Computed values of Young's modulus, elastic constant C11, elastic constant C12 and Poisson's ratio for crystals that contain selenium

Calculations with Stillinger-Weber in LAMMPS 22 Jul 2025 yield the Young's modulus, elastic constant C11, elastic constant C12 and Poisson's ratio of 16 crystals that contain selenium, which the table collects.

| crystal | structure | Young's modulus (GPa) | C11 (GPa) | C12 (GPa) | Poisson's ratio |
|---|---|---|---|---|---|
| Zn5Te2Se2S | R3m | 93.5 | 154.7 | 72.63 | 0.32 |
| Cd3HgSeS3 | P3m1 | 86.3 | 108.6 | 38.78 | 0.26 |
| Cd3HgSe2S2 | P3m1 | 80.8 | 103.5 | 38.64 | 0.27 |
| Zn3CdTe2SeS | P3m1 | 80.8 | 124.2 | 61.28 | 0.32 |
| Cd4HgSe4S | R3m | 75.8 | 97.5 | 34.64 | 0.27 |
| Cd4TeSe2S | P3m1 | 71.7 | 87.9 | 32.30 | 0.27 |
| Cd3HgSe4 | P-43m | 71.0 | 82.7 | 38.21 | 0.28 |
| Zn5HgTe3Se3 | P3m1 | 69.8 | 111.5 | 55.56 | 0.33 |
| ZnCd2HgSe4 | P3m1 | 69.2 | 99.6 | 40.45 | 0.30 |
| Cd8Te3Se4S | P3m1 | 67.0 | 84.2 | 32.60 | 0.27 |
| Cd3Hg3Se5S | P3m1 | 66.4 | 90.2 | 37.45 | 0.30 |
| Cd4Te2SeS | P-42m | 64.9 | 74.8 | 32.49 | 0.28 |
| Cd2Hg5Se7 | R3m | 57.7 | 84.2 | 37.47 | 0.32 |
| Cd4Hg2Te3Se3 | P3m1 | 55.6 | 76.8 | 33.75 | 0.30 |
| Zn2HgTe2Se | I-4m2 | 55.2 | 76.3 | 39.38 | 0.34 |
| ZnHg3Se4 | P3m1 | 54.1 | 89.1 | 44.04 | 0.34 |

Of the crystals in the table, Zn5Te2Se2S has the highest Young's modulus, 93.5 GPa, and ZnHg3Se4 the lowest Young's modulus, 54.1 GPa. A higher Young's modulus is, for the most part, accompanied by a higher elastic constant C11. The tendency does not hold for Cd3HgSe4 and Cd3Hg3Se5S. Although Cd3HgSe4 has a higher Young's modulus (71.0 GPa, compared with 66.4 GPa), its elastic constant C11 is lower: 82.7 GPa against 90.2 GPa. The tendency also fails for Cd4Te2SeS and ZnHg3Se4. Of the two, Cd4Te2SeS has the higher Young's modulus, at 64.9 GPa against 54.1 GPa, while its elastic constant C11 (74.8 GPa) is lower than that of ZnHg3Se4 (89.1 GPa). A mean Young's modulus of 76.4 GPa is found for the 9 crystals that contain sulfur, compared with 61.8 GPa for the rest.